The 10 crystals of space group Cm in the table below are compared by their effective hole mass, mean nearest-neighbour distance, density and effective electron mass, which were computed with SIESTA 5.4.2 at the AM05 level.

| crystal | hole mass (mₑ) | mean nearest-neighbour distance (Å) | density (g/cm³) | electron mass (mₑ) |
|---|---|---|---|---|
| AlGa3SbAs3 | 0.08 | 2.4919 | 4.893 | 0.036 |
| Al3Ga3Sb2As4 | 0.13 | 2.4988 | 4.595 | 0.063 |
| CdHgS2 | 0.19 | 2.5416 | 6.144 | 0.063 |
| MgCd2HgSe4 | 0.20 | 2.6360 | 5.517 | 0.075 |
| Mg3Hg3SeS5 | 0.27 | 2.5018 | 5.041 | 0.099 |
| Al2In3BP6 | 0.31 | 2.2963 | 3.848 | 0.406 |
| Mg3Zn3Te2Se4 | 0.36 | 2.5244 | 4.382 | 0.133 |
| MgZn4HgO6 | 0.39 | 1.9923 | 6.302 | 0.117 |
| Ca4IBr7 | 1.60 | 2.9120 | 3.429 | 0.800 |
| Na4SiGeO6 | 3.81 | 1.8968 | 2.918 | 0.465 |

Of all the crystals in the table, Ca4IBr7 has the largest effective electron mass at 0.800 mₑ, while AlGa3SbAs3 has the smallest effective electron mass at 0.036 mₑ. In most cases, the crystals with a larger effective hole mass are also the ones whose effective electron mass is larger, so the two properties tend to rise together. MgZn4HgO6 does not follow this trend, however: its effective hole mass is larger than that of Al2In3BP6 (0.39 mₑ against 0.31 mₑ), yet its effective electron mass, 0.117 mₑ, is smaller than the 0.406 mₑ of Al2In3BP6. A mean effective electron mass of 0.088 mₑ is found for the 4 crystals that contain mercury, against 0.317 mₑ for all the others.